Computed Young's modulus and mean nearest-neighbour distance for crystals that contain potassium

Below are 12 crystals that contain potassium. For each one the table gives the Young's modulus and mean nearest-neighbour distance, as calculated with MACE-MPA-0+D3(BJ) in MACE.

| crystal | structure | Young's modulus (GPa) | mean nearest-neighbour distance (Å) |
|---|---|---|---|
| KLaHfSnO6 | P4mm | 229 | 2.19 |
| KLaHfSnO6 | P4/mmm | 226 | 2.20 |
| KNaNbBiO6 | F-43m | 194 | 2.19 |
| KNaTa2O6 | R3 | 102 | 2.05 |
| KNa5Sb2O8 | P2 | 98 | 2.14 |
| K2LaScTe4 | C2/m | 43 | 3.12 |
| K2LaAlTe4 | C2/m | 42 | 3.06 |
| KNaLi2Te2 | Pmma | 30 | 2.93 |
| RbK5Br6 | C2/m | 21 | 3.27 |
| K2PtIBr3 | Amm2 | 18 | 2.75 |
| K2PtI3Br | Amm2 | 18 | 2.80 |
| KBH8O7 | P-1 | 17 | 1.17 |

No clear pattern connects Young's modulus with mean nearest-neighbour distance across the table. Of the crystals listed, 6 contain oxygen. Their mean Young's modulus is 144 GPa, while the others have a mean of 29 GPa.